**Computed values of bulk modulus, Young's modulus and minimum optical phonon frequency in crystals of space group C2/m**

The workflow computed bulk modulus, Young's modulus and minimum optical phonon frequency for 9 crystals of space group C2/m. It used MACE-MPA-0 as the method and MACE 0.3.16 as the program. The results are collected in the following table.

| crystal | bulk modulus (GPa) | Young's modulus (GPa) | min. optical phonon at Γ (cm⁻¹) |
|---|---|---|---|
| Ti3VO8 | 198 | 249.44 | -75.6 |
| Y2ScAu3O6 | 115 | 97.03 | 44.9 |
| HfNb | 115 | 75.11 | 66.8 |
| NbMnGe4 | 91 | 144.36 | 91.2 |
| CuSnO3 | 86 | 90.94 | 49.6 |
| Li4MgCdO4 | 76 | 103.31 | 74.2 |
| Cu3AuSn4 | 71 | 58.72 | 46.0 |
| Bi4SbBrO4 | 67 | 72.71 | 31.0 |
| HfPtSn2Se8 | 26 | 34.48 | -29.9 |

The Young's modulus ranges from 34.48 GPa for HfPtSn2Se8 to 249.44 GPa for Ti3VO8. In this table, a higher Young's modulus tends to go with a higher bulk modulus. The tendency has exceptions.

The tendency does not hold for every pair. For Li4MgCdO4, the Young's modulus is higher than for HfNb (103.31 GPa and 75.11 GPa), but the bulk modulus is lower (76 GPa and 115 GPa). Averaged over the 3 crystals that contain tin, the Young's modulus is 61.38 GPa. Averaged over the others, it is 123.66 GPa. The phonon table lists imaginary frequencies as negative numbers. Where such a value appears, the structure is not stable as given.